We calculated minimum direct gaps for 13 crystals that contain arsenic. The method was PBE+D3(BJ) and the program was CP2K. The results are collected in the table below. Before these calculations, each structure had been relaxed with PBEsol. The mean atomic mass follows from the formula alone. No calculation of the crystal is needed for it.

```
crystal      structure  mean atomic mass (u)  minimum direct gap (eV)
Zn2As2O7          C2/m                  35.7                    2.272
As2O3             Pccn                  39.6                    2.972
Al2AsP             R3m                  40.0                    2.210
Al5InAs3P3          P1                  47.3                    1.621
AlGa4AsP4         Imm2                  50.5                    1.504
AlGa5As2P4          Cm                  54.1                    1.356
AlGa2As2P        I-4m2                  57.9                    1.330
Mg2AsI             R3m                  62.6                    0.698
AlIn4AsP4         Imm2                  68.5                    0.788
GaIn3AsP3         Pmm2                  72.8                    0.437
Al2GaIn2As5         Cm                  72.8                    0.594
Al2GaSb2As        Imm2                  73.7                    0.626
In6AsP5           C222                  76.6                    0.476
```

The minimum direct gap is largest for As2O3 (2.972 eV) and smallest for GaIn3AsP3 (0.437 eV). On the whole, a larger minimum direct gap goes with a lower mean atomic mass in this table. A few crystals may not follow this. Not every pair fits. Compare Al2GaSb2As (minimum direct gap 0.626 eV, mean atomic mass 73.7 u) with GaIn3AsP3 (minimum direct gap 0.437 eV, mean atomic mass 72.8 u). The minimum direct gap is larger for Al2GaSb2As, and yet the mean atomic mass is higher. It helps to look at a subset. Among the crystals, 5 contain indium. Their mean minimum direct gap is 0.783 eV, against 1.621 eV for the remaining ones.

It is worth remembering that some of these crystals exist only on paper. Calculations of this kind cannot show whether all of them can be made.